### Debye temperature and volume per atom across crystals of space group Amm2 that contain rhodium

Here we have 8 crystals of space group Amm2 that contain rhodium, and for each one the Debye temperature and volume per atom were calculated with MACE-MPA-0, using MACE.

| crystal | elastic Debye temperature (K) | volume per atom (Å³) |
|---|---|---|
| Eu2Rh4Si3As | 331.99 | 17.79 |
| CoRh | 429.64 | 12.85 |
| Co7Rh | 469.50 | 11.43 |
| La3Rh3Sn2Sb | 238.40 | 23.28 |
| Al7Co4CuRh2 | 526.93 | 12.40 |
| Al3CoRhRu | 568.41 | 12.98 |
| Al3NiCuRh | 422.77 | 13.30 |
| La3Rh3SnSb2 | 231.87 | 23.27 |

- Al3CoRhRu comes out with the highest Debye temperature in the table, 568.41 K, while La3Rh3SnSb2 has the lowest, 231.87 K.
- On the whole, the higher the Debye temperature, the smaller the volume per atom, as a rule rather than without fail.
- Compare Al3CoRhRu with Co7Rh. The Debye temperature is higher for Al3CoRhRu (568.41 K against 469.50 K), but the volume per atom of Al3CoRhRu is larger (12.98 Å³ against 11.43 Å³).
- Of the crystals here, 4 contain cobalt. Their mean Debye temperature is 498.62 K, against 306.26 K for the others.